### Crystals of space group P6_3/mmc that contain sulfur: density, volume per atom and band gap

For 12 crystals of space group P6_3/mmc that contain sulfur, density, volume per atom and band gap as calculated with LDA using VASP. Mean atomic mass comes from the formula alone.

```
crystal	mean atomic mass (u)	density (g/cm³)	volume per atom (Å³)	band gap (eV)
BaS	84.7	3.77	37.3	2.26
K2S	36.8	2.36	25.8	2.25
AlS	29.5	2.34	20.9	1.39
GaS	50.9	4.09	20.6	1.38
ScInS3	51.2	3.84	22.1	0.84
MoS2	53.4	5.21	17.0	0.72
Zr2SN2	48.5	5.76	14.0	0.52
Hf2S	129.7	11.69	18.4	0.00
Zr2S	71.5	6.12	19.4	0.00
SiS2	30.7	2.99	17.1	0.00
Ti3AgS3	49.7	4.65	17.7	0.00
Ti2CS	35.0	4.90	11.8	0.00
```

For BaS and K2S, band gap is nearly equal at 2.26 eV and 2.25 eV, yet volume per atom is 37.3 Å³ and 25.8 Å³. Band gap and volume per atom tend to rise together in this table. Against the trend, MoS2 has a larger band gap than Zr2S, 0.72 eV against 0.00 eV, while its volume per atom of 17.0 Å³ is smaller than the 19.4 Å³ of Zr2S.

Band gaps from LDA are usually smaller than measured ones.